# Crystals of space group P6_3/mcm that contain gallium: density and lattice parameter a

6 crystals of space group P6_3/mcm that contain gallium. Columns: density and lattice parameter a. Values calculated with PET-OMAD-S, run in UPET 0.3.1. Note on mean atomic mass: derived from the formula only.

\begin{tabular}{lrrr}
\hline
crystal & mean atomic mass (u) & density (g/cm³) & a (Å) \\
\hline
Sr6GaP5 & 62.5 & 3.353 & 7.58 \\
Sr6GaAs5 & 80.8 & 4.034 & 7.76 \\
Sr6GaN5 & 55.5 & 4.522 & 6.62 \\
Y5Ga3 & 81.7 & 5.367 & 8.53 \\
Hf3Ti2Ga3 & 105.0 & 9.853 & 7.79 \\
Hf5Ga3 & 137.7 & 11.970 & 7.92 \\
\hline
\end{tabular}

Of all entries, Y5Ga3 has the largest lattice parameter a and Sr6GaN5 the smallest (8.53 Å and 6.62 Å). In most rows a higher mean atomic mass goes with a larger lattice parameter a. Hf3Ti2Ga3 vs Y5Ga3: the mean atomic mass of Hf3Ti2Ga3 is higher (105.0 u vs 81.7 u), its lattice parameter a smaller (7.79 Å vs 8.53 Å). Contrary to the trend.